**Maximum atomic spin moments of crystals of three elements**

Calculations with PBE in SIESTA 5.4.2 give the maximum atomic spin moments of the 9 crystals of three elements listed here. The mean atomic mass in the table is not a result of the calculations but follows directly from the chemical formula.

| crystal | mean atomic mass (u) | max. spin moment of an atom (μB) |
|---|---|---|
| MnRh2Ge (Heusler) | 83.3 | 3.68 |
| Ca3Ru2O7 (I4/mmm) | 36.2 | 1.29 |
| Ti3NbO8 (C2/m) | 30.4 | 0.00 |
| CoPd2Rh (C2/m) | 93.7 | 2.07 |
| Nb2MnFe (P4/mmm) | 74.1 | 1.33 |
| AlFeCo2 (P4/mmm) | 50.2 | 2.72 |
| CsFeTe2 (C2/c) | 111.0 | 3.05 |
| Ti3VO8 (Cm) | 26.9 | 0.88 |
| MnWO4 (Cmmm) | 50.5 | 3.95 |

The maximum atomic spin moment ranges from 0.00 μB for Ti3NbO8 to 3.95 μB for MnWO4. Crystals with a higher mean atomic mass tend to have a larger maximum atomic spin moment as well. CoPd2Rh and MnWO4 go against this tendency. The mean atomic mass of CoPd2Rh is higher (93.7 u against 50.5 u), while its maximum atomic spin moment is smaller: 2.07 μB against 3.95 μB. The same holds for Nb2MnFe and AlFeCo2: although Nb2MnFe has a higher mean atomic mass, 74.1 u compared with 50.2 u, its maximum atomic spin moment (1.33 μB) is smaller than that of AlFeCo2 (2.72 μB).